**Crystals that contain cobalt: maximum atomic spin moments**

The table lists the maximum atomic spin moments of 13 crystals that contain cobalt, calculated with LDA in CP2K. Structural relaxation had been done earlier with PBE, and those structures were used as input. The column for mean atomic mass was derived from the chemical formula, not calculated.

| crystal | mean atomic mass (u) | max. spin moment of an atom (μB) |
|---|---|---|
| FeCoNi2B4 (Cm) | 34.4 | 1.23 |
| MnAlInCo (Imma) | 63.9 | 2.95 |
| FeCo (CsCl type) | 57.4 | 2.90 |
| FeCo (Cmmm) | 57.4 | 2.70 |
| FeCoB2 (P2_1/m) | 34.1 | 1.18 |
| FeCo (C2/m) | 57.4 | 2.78 |
| Fe4Co (Fmmm) | 56.5 | 2.59 |
| FeCo2Ni (Cmmm) | 58.1 | 2.70 |
| CoAg (WC type) | 83.4 | 1.83 |
| FeCo2Ge (Heusler) | 61.6 | 2.99 |
| Al2CoNi (P4/mmm) | 42.9 | 0.46 |
| MnIn2Co (P4/mmm) | 85.9 | 3.52 |
| Fe5Co (P-3m1) | 56.4 | 2.52 |

The calculated maximum atomic spin moment was largest for MnIn2Co (3.52 μB) and smallest for Al2CoNi (0.46 μB). Crystals with a higher mean atomic mass mostly had a larger maximum atomic spin moment as well. CoAg was an exception when compared with FeCo (CsCl type). Its mean atomic mass was higher, 83.4 u against 57.4 u, and yet its maximum atomic spin moment was smaller, 1.83 μB against 2.90 μB. The mean maximum atomic spin moment was 1.46 μB for the 3 crystals that contain nickel, and 2.60 μB for the rest.